### Computed distance to the site's neighbours, maximum atomic spin moment and substitution energy for manganese-doped crystals

The table below lists the distance to the site's neighbours, maximum atomic spin moment and substitution energy of 11 manganese-doped crystals, as calculated with PBEsol in VASP.

```
crystal   crystal structure                      defect  mean distance to neighbours (Å)  max. spin moment of an atom (μB)  substitution energy (eV)
Al2O3                  R-3c  Mn-doped, cell of 40 atoms                             1.99                              3.58                       4.3
TaVC2              I4_1/amd  Mn-doped, cell of 32 atoms                             2.09                              1.97                       2.1
TaMoN2                P-3m1  Mn-doped, cell of 36 atoms                             2.18                              3.02                       0.8
MoB                    Cmcm  Mn-doped, cell of 28 atoms                             2.28                              1.99                       0.4
Fe                      bcc  Mn-doped, cell of 32 atoms                             2.40                              2.26                       0.2
FeCo              CsCl type  Mn-doped, cell of 32 atoms                             2.44                              3.01                       0.0
CrAlCo2             Heusler  Mn-doped, cell of 32 atoms                             2.46                              2.85                      −0.5
BaAl9Fe2             P6/mmm  Mn-doped, cell of 24 atoms                             2.47                              1.08                       0.7
Cu                      fcc  Mn-doped, cell of 27 atoms                             2.54                              3.45                       0.6
ReSi                  P2_13  Mn-doped, cell of 32 atoms                             2.68                              1.25                      −0.3
TlCu2Te2             I4/mmm  Mn-doped, cell of 25 atoms                             2.72                              3.45                       0.0
```

Crystals with a larger distance to the site's neighbours tend to have a lower substitution energy, although the relation is not strict. One departure from the trend concerns Mn-doped BaAl9Fe2 and Mn-doped Fe. With a distance to the site's neighbours of 2.47 Å, Mn-doped BaAl9Fe2 lies above Mn-doped Fe at 2.40 Å, but its substitution energy, 0.7 eV, is higher than that of Mn-doped Fe, 0.2 eV. A further exception is found for Mn-doped Cu and Mn-doped FeCo. The distance to the site's neighbours of Mn-doped Cu is larger (2.54 Å against 2.44 Å), yet its substitution energy is higher than that of Mn-doped FeCo (0.6 eV against 0.0 eV). The values of substitution energy are bounded by those of Mn-doped Al2O3 and Mn-doped CrAlCo2, at 4.3 eV and −0.5 eV respectively. The defects treated here are neutral. The energies correspond to atoms exchanged with the pure elements.